For 7 crystals of four elements, the following table gives the density and mean nearest-neighbour distance. These values come from calculations with PBEsol, carried out in SIESTA 5.4.2.

<table>
<tr><th>crystal</th><th>density (g/cm³)</th><th>mean nearest-neighbour distance (Å)</th></tr>
<tr><td>Sr2TiRuO6 (Fm-3m)</td><td>5.9</td><td>2.11</td></tr>
<tr><td>W2MoSi3Ge3 (C2)</td><td>9.9</td><td>2.61</td></tr>
<tr><td>Zr2HfNbO8 (I-42m)</td><td>7.4</td><td>2.05</td></tr>
<tr><td>Al2GaIn2Sb5 (R3m)</td><td>5.0</td><td>2.70</td></tr>
<tr><td>Na2SrGeS4 (I-42m)</td><td>2.9</td><td>2.46</td></tr>
<tr><td>TiVCo2Si2 (P2_1/m)</td><td>6.2</td><td>2.34</td></tr>
<tr><td>La3Ag2Au2Sn4 (Imm2)</td><td>9.3</td><td>2.91</td></tr>
</table>

In this table, the density and the mean nearest-neighbour distance show no clear relation to each other. Of all the crystals in the table, W2MoSi3Ge3 has the highest density, at 9.9 g/cm³, whereas Na2SrGeS4 has the lowest density, at 2.9 g/cm³.